The table lists the volume per atom, effective hole mass, band gap and density of 8 crystals that contain nitrogen, as calculated with PBE in VASP 6.6.1.

```json
[
  {"crystal": "B6Sb5N (P31m)", "volume per atom (Å³)": 15.8, "hole mass (mₑ)": 0.33, "band gap (eV)": 0.36, "density (g/cm³)": 6.03},
  {"crystal": "YGaN2 (Pmc2_1)", "volume per atom (Å³)": 14.7, "hole mass (mₑ)": 1.21, "band gap (eV)": 1.19, "density (g/cm³)": 5.26},
  {"crystal": "Sc3GaIn2N6 (P31m)", "volume per atom (Å³)": 14.5, "hole mass (mₑ)": 1.50, "band gap (eV)": 1.50, "density (g/cm³)": 4.94},
  {"crystal": "Zr5SiN8 (I-4)", "volume per atom (Å³)": 13.6, "hole mass (mₑ)": 1.13, "band gap (eV)": 1.53, "density (g/cm³)": 5.20},
  {"crystal": "Sc2BN3 (P6_3mc)", "volume per atom (Å³)": 12.0, "hole mass (mₑ)": 2.89, "band gap (eV)": 2.06, "density (g/cm³)": 3.29},
  {"crystal": "GaN (P6_3/mmc)", "volume per atom (Å³)": 11.7, "hole mass (mₑ)": 0.33, "band gap (eV)": 1.15, "density (g/cm³)": 5.94},
  {"crystal": "ZnSiN2 (Pna2_1)", "volume per atom (Å³)": 10.6, "hole mass (mₑ)": 1.18, "band gap (eV)": 3.20, "density (g/cm³)": 4.77},
  {"crystal": "Ti5SiN8 (F-43m)", "volume per atom (Å³)": 10.5, "hole mass (mₑ)": 0.62, "band gap (eV)": 0.42, "density (g/cm³)": 4.27}
]
```

On the whole, a larger band gap goes together with a larger effective hole mass in this table. One exception concerns Zr5SiN8 and YGaN2. The band gap is larger for Zr5SiN8 (1.53 eV) than for YGaN2 (1.19 eV), while the effective hole mass of Zr5SiN8, at 1.13 mₑ, is smaller than that of YGaN2, at 1.21 mₑ. Similarly, ZnSiN2 and Sc3GaIn2N6 do not conform. The band gap of ZnSiN2, 3.20 eV, is larger than the 1.50 eV of Sc3GaIn2N6. Even so, the effective hole mass of ZnSiN2 (1.18 mₑ) is smaller than that of Sc3GaIn2N6 (1.50 mₑ).